Listed below are 15 point defects in crystals that contain cobalt with their density of states near the Fermi level and distance to the site's neighbours. These are calculated values, obtained with PBEsol in VASP.

```
crystal      crystal structure                      defect  DOS within 0.4 eV of the Fermi level (states/eV per atom)  mean distance to neighbours (Å)
Co                         fcc                    6.25% Ni                                                      1.156                            2.450
HfCoNiSi2                I-4m2  Fe-doped, cell of 25 atoms                                                      0.649                            2.236
LaCo2P2                 I4/mmm                      10% Ni                                                      0.774                            2.228
Al2CoRu                   R-3m                      25% Sn                                                      0.314                            2.614
Co2Pd                   I4/mmm                    11.1% Cu                                                      1.008                            2.598
Co3Ni4Sn4                 P3m1                    6.25% Fe                                                      0.909                            2.708
Al6CoCu2Ir3               Amm2                    16.7% Ru                                                      0.354                            2.717
TaNbCo4                  F-43m  Fe-doped, cell of 24 atoms                                                      1.437                            2.335
TaNbAlCo                 F-43m   W-doped, cell of 32 atoms                                                      1.208                            2.641
CoNiSi4                   Pmmn  Ru-doped, cell of 24 atoms                                                      0.239                            2.399
CoPt                      R-3m                    12.5% Zn                                                      1.123                            2.662
CoNi3Si8                  Cmmm  Fe-doped, cell of 24 atoms                                                      0.203                            2.283
FeCoNiPt                  P2/m                      25% Zn                                                      0.988                            2.599
TaAlCo2                 P4/mmm                      25% Cu                                                      0.730                            2.684
Co3Si                 P6_3/mmc  Mn-doped, cell of 24 atoms                                                      1.278                            2.441
```

Of the crystals in the table, Fe-doped TaNbCo4 has the highest density of states near the Fermi level, at 1.437 states/eV per atom, and Fe-doped CoNi3Si8 has the lowest density of states near the Fermi level, at 0.203 states/eV per atom. As far as this table shows, the distance to the site's neighbours gives no clear indication of the density of states near the Fermi level. Although the distance to the site's neighbours of Co3Ni4Sn4 with 6.25% Fe and that of Al6CoCu2Ir3 with 16.7% Ru are almost equal, at 2.708 Å and 2.717 Å, their density of states near the Fermi level differs clearly: 0.909 states/eV per atom against 0.354 states/eV per atom.